We calculated the minimum direct gap, formation energy and mean nearest-neighbour distance of 8 crystals of space group C2 with HSE06, using the unnamed code. The results are given in the table. The mean atomic mass follows directly from the formula and was not calculated.

| crystal | mean atomic mass (u) | minimum direct gap (eV) | formation energy (eV/atom) | mean nearest-neighbour distance (Å) |
|---|---|---|---|---|
| Ga2Cu2Te3S | 85 | 1.444 | -0.476 | 2.4340 |
| Al2Cu2SeS3 | 45 | 2.859 | -0.940 | 2.2962 |
| In2Cu2Te3S | 96 | 1.017 | -0.461 | 2.4890 |
| In2Ag2TeSe3 | 101 | 0.940 | -0.510 | 2.6490 |
| Ga2Ag2TeSe3 | 90 | 1.315 | -0.526 | 2.5124 |
| Al2Cu2Te3S | 74 | 2.098 | -0.600 | 2.4279 |
| Al2Ag2TeSe3 | 79 | 2.170 | -0.692 | 2.4960 |
| Cu2B2Te3S | 70 | 1.627 | -0.051 | 2.1644 |

The mean nearest-neighbour distance ranges from 2.1644 Å for Cu2B2Te3S to 2.6490 Å for In2Ag2TeSe3. Crystals with a larger mean nearest-neighbour distance mostly have a higher mean atomic mass as well.

An exception is Al2Cu2SeS3. Its mean nearest-neighbour distance is larger than that of Cu2B2Te3S (2.2962 Å against 2.1644 Å), but its mean atomic mass is lower: 45 u against 70 u. In the series Al2Ag2TeSe3 2.4960 Å, Ga2Ag2TeSe3 2.5124 Å, In2Ag2TeSe3 2.6490 Å, the mean nearest-neighbour distance increases at every step.